### Minimum direct gap and shear modulus of crystals that contain cadmium from calculation

The following table gives the minimum direct gap and shear modulus for 7 crystals that contain cadmium. These values come from PBE+D3(BJ) calculations carried out in Quantum ESPRESSO.

| crystal | minimum direct gap (eV) | shear modulus (GPa) |
|---|---|---|
| CdCl2 (CdI2 type) | 3.605 | 10 |
| RbCdBr3 (cubic perovskite) | 1.268 | 12 |
| CdHgI4 (P-4m2) | 1.429 | 6 |
| MgCdCl4 (P2/m) | 3.822 | 11 |
| CdGeBr6 (R3) | 1.395 | 7 |
| CdSnBr6 (R3) | 1.857 | 7 |
| Cd2I3Cl (R-3m) | 1.897 | 9 |

The minimum direct gap and the shear modulus show no clear relation in this set. Averaged over the 3 crystals that contain chlorine, the shear modulus is 10 GPa, against 8 GPa for the other crystals. Of the crystals in the table, RbCdBr3 has the highest shear modulus (12 GPa) and CdHgI4 the lowest shear modulus (6 GPa).